Using PBE0@PBE as implemented in GPAW 26.7.0, the minimum direct gaps of 20 crystals that contain silicon were calculated. The results are shown below. The crystal structures had been relaxed with r2SCAN before these calculations. The mean atomic mass follows from the formula, so it is not a calculated result.

| crystal | minimum direct gap (eV) | mean atomic mass (u) |
|---|---|---|
| SiGe7 (P3m1) | 1.3 | 67.06 |
| SiGe (P-3m1) | 1.3 | 50.36 |
| Si2Sn (I-4m2) | 1.4 | 58.29 |
| Sr2Si (antifluorite) | 1.4 | 67.78 |
| Si11Ge (Pmm2) | 1.9 | 31.80 |
| Si15Ge (Amm2) | 1.9 | 30.87 |
| HfSiC2 (R3m) | 2.8 | 57.65 |
| Si2GeN4 (Imma) | 3.9 | 26.40 |
| Si3Ge3N8 (Imm2) | 4.1 | 29.59 |
| SiGeSn2O8 (I-4) | 4.2 | 38.84 |
| Si5GeN8 (R-3m) | 4.5 | 23.22 |
| Zn4SiGeO8 (I-4) | 5.1 | 35.02 |
| SiGeO4 (P1) | 7.2 | 27.45 |
| Mg2SiH2O5 (Imm2) | 7.3 | 15.87 |
| Si3GeO8 (P312) | 7.5 | 23.74 |
| Si2GeCO8 (C2) | 7.6 | 22.40 |
| Al2Si2O7 (C2/c) | 8.0 | 20.19 |
| CaLi2SiO4 (I-42m) | 8.5 | 18.25 |
| SiO2 (I-42d) | 8.5 | 20.03 |
| SiCO4 (P2_1) | 9.5 | 17.35 |

Averaged over the 10 crystals that contain oxygen, the minimum direct gap is 7.3 eV, compared with 2.4 eV for the rest. Crystals with a higher mean atomic mass mostly have a smaller minimum direct gap. For Zn4SiGeO8 (mean atomic mass 35.02 u, minimum direct gap 5.1 eV) and Si2GeN4 (mean atomic mass 26.40 u, minimum direct gap 3.9 eV), the tendency fails: the higher mean atomic mass belongs to Zn4SiGeO8, yet its minimum direct gap is larger. SiGeSn2O8 and Si15Ge form a further exception. The mean atomic mass of SiGeSn2O8 is higher (38.84 u versus 30.87 u), while its minimum direct gap (4.2 eV) is larger than that of Si15Ge (1.9 eV).